### Elastic constant C11, formation energy, Debye temperature and Young's modulus computed for crystals of space group P-4m2

The elastic constant C11, formation energy, Debye temperature and Young's modulus given here for 12 crystals of space group P-4m2 are results of SevenNet-0 calculations carried out with SevenNet.

| crystal | C11 (GPa) | formation energy (eV/atom) | elastic Debye temperature (K) | Young's modulus (GPa) |
|---|---|---|---|---|
| In2SbP | 58.8 | -0.1224 | 169 | 34.7 |
| ZrNbO4 | 261.2 | -2.8128 | 410 | 123.5 |
| CuPTe2 | 87.5 | 0.0744 | 118 | 16.9 |
| Al3CuAs2Se2 | 110.7 | -0.5565 | 303 | 72.2 |
| Th2BiPTe2 | 91.3 | -1.0084 | 167 | 58.4 |
| SiGe3 | 90.3 | -0.0095 | 270 | 62.6 |
| MgZnO2 | 199.1 | -2.0564 | 466 | 114.0 |
| Ga2SbP | 80.5 | -0.2281 | 229 | 52.3 |
| MnFeCo3Ni3 | 178.5 | 0.0181 | 351 | 127.4 |
| Al2SbP | 102.5 | -0.3510 | 305 | 65.7 |
| MgZnCd2O4 | 159.5 | -1.5263 | 317 | 78.9 |
| HfTaO4 | 292.4 | -2.9536 | 340 | 147.2 |

A tendency is seen for the elastic constant C11 to be higher in crystals whose Young's modulus is higher. In2SbP does not follow this tendency. Compared with CuPTe2, it has the higher Young's modulus (34.7 GPa against 16.9 GPa), but the lower elastic constant C11 (58.8 GPa against 87.5 GPa). In the series Al2SbP 102.5 GPa, Ga2SbP 80.5 GPa, In2SbP 58.8 GPa, one element moves down its group at each step, and the elastic constant C11 falls each time. The 4 crystals that contain oxygen have a mean elastic constant C11 of 228.0 GPa, the others one of 100.0 GPa.